The table lists the electron affinity, minimum direct gap and surface energy of 12 films with (11-20) faces, calculated with PBE in VASP.

```
crystal             crystal structure   film  electron affinity (eV)  minimum direct gap (eV)  surface energy (J/m²)
Al2O3(11-20)                      R3m  7.6 Å                    3.56                    3.249                    1.4
Al2InN3(11-20)                   P3m1  9.8 Å                    4.09                    1.118                    1.5
Zn3GeO4(11-20)                    R3m  5.1 Å                    4.37                    1.408                    0.4
AuGe2SbTe5(11-20)                P3m1  4.2 Å                    3.99                    0.395                    0.1
Al2Ga2Sb3As(11-20)                R3m  6.5 Å                    4.71                    0.339                    0.5
TlBiS2(11-20)                    R-3m  4.2 Å                    3.01                    2.118                    0.2
Al2GaIn2As5(11-20)                R3m  4.2 Å                    3.63                    1.803                    0.4
Mg2AsI(11-20)                     R3m  4.5 Å                    3.34                    2.143                    0.3
Ag2BrCl(11-20)                   R-3m  4.1 Å                    3.69                    2.864                    0.0
In3SbAsN(11-20)                  P3m1  8.3 Å                    4.43                    0.354                    0.1
AlInBiSb(11-20)                   R3m  9.2 Å                    3.85                    0.727                    0.4
Al3Ga2SbAs4(11-20)                R3m  8.3 Å                    4.08                    1.357                    0.6
```

In most pairs of crystals, the one with the larger electron affinity has the smaller minimum direct gap. Zn3GeO4(11-20) and AuGe2SbTe5(11-20) go against this tendency: Zn3GeO4(11-20) has the larger electron affinity (4.37 eV against 3.99 eV), yet its minimum direct gap is larger (1.408 eV against 0.395 eV). The minimum direct gap ranges from 0.339 eV for Al2Ga2Sb3As(11-20) to 3.249 eV for Al2O3(11-20). The mean minimum direct gap is 0.634 eV for the 5 crystals that contain antimony and 2.100 eV for all others.